# Results for crystals that contain nitrogen, minimum direct gap and effective electron mass

Here are the calculated minimum direct gap and effective electron mass for 6 crystals that contain nitrogen, obtained with HSE06 in the unnamed plane-wave code. Before these calculations, the structures were relaxed with PBEsol, a different method.

```
crystal     structure  minimum direct gap (eV)  electron mass (mₑ)
ScInN2          P-3m1                      2.1               0.210
Ag2SeC2SN2         Pm                      3.5               0.510
Au2SeC2SN2         Pm                      3.4               1.087
InAlN2          P-3m1                      2.6               0.223
Li2SeC2SN2         Pm                      5.3               1.287
GaInN2          P-3m1                      1.8               0.135
```

The effective electron mass ranges from 0.135 mₑ for GaInN2 to 1.287 mₑ for Li2SeC2SN2. On the whole, the effective electron mass is larger where the minimum direct gap is larger. Not every pair follows the tendency. Ag2SeC2SN2 has a larger minimum direct gap than Au2SeC2SN2 (3.5 eV against 3.4 eV), yet its effective electron mass of 0.510 mₑ is smaller than the 1.087 mₑ of Au2SeC2SN2. The mean effective electron mass is 0.189 mₑ for the 3 crystals that contain indium and 0.961 mₑ for the remainder.